Exercise: comparing electron affinity and ionisation energy across films that contain zinc

The values in the table are not measured but calculated: electron affinity and ionisation energy for 13 films that contain zinc, obtained with WC in GPAW 26.7.0. These calculations start from structures that had already been relaxed with r2SCAN.

```
crystal           crystal structure    film  electron affinity (eV)  ionisation energy (eV)
MgZnO2(010)                  Pmc2_1  16.8 Å                     3.4                    5.05
ZnSnAs2(110)                  I-42d   6.2 Å                     4.8                    4.93
MgZnSeS(11-20)                  R3m   8.1 Å                     3.6                    6.11
ZnPbS2(11-20)                   R3m   7.8 Å                     3.5                    5.16
LuZnCuAs2(11-20)               P3m1   8.1 Å                     3.6                    4.11
CaZn2P2(11-20)                P-3m1   4.0 Å                     2.9                    4.58
ZnCdSe2(11-20)                  R3m   8.3 Å                     4.2                    5.76
ZnHgSeS(11-20)                 P3m1   8.1 Å                     4.5                    5.86
ZnCdTeSe(11-20)                 R3m   6.4 Å                     3.9                    5.46
Zn2BeSeS2(11-20)               P3m1   7.5 Å                     3.3                    5.98
MgZn2Te3(100)                  Imm2   8.7 Å                     3.4                    5.44
ZnO(10-10)                 wurtzite  11.4 Å                     4.9                    5.76
HgZnTe2(11-20)                  R3m   8.9 Å                     4.0                    5.10
```

Comparing the ionisation energy and the electron affinity column, we find no clear trend between them.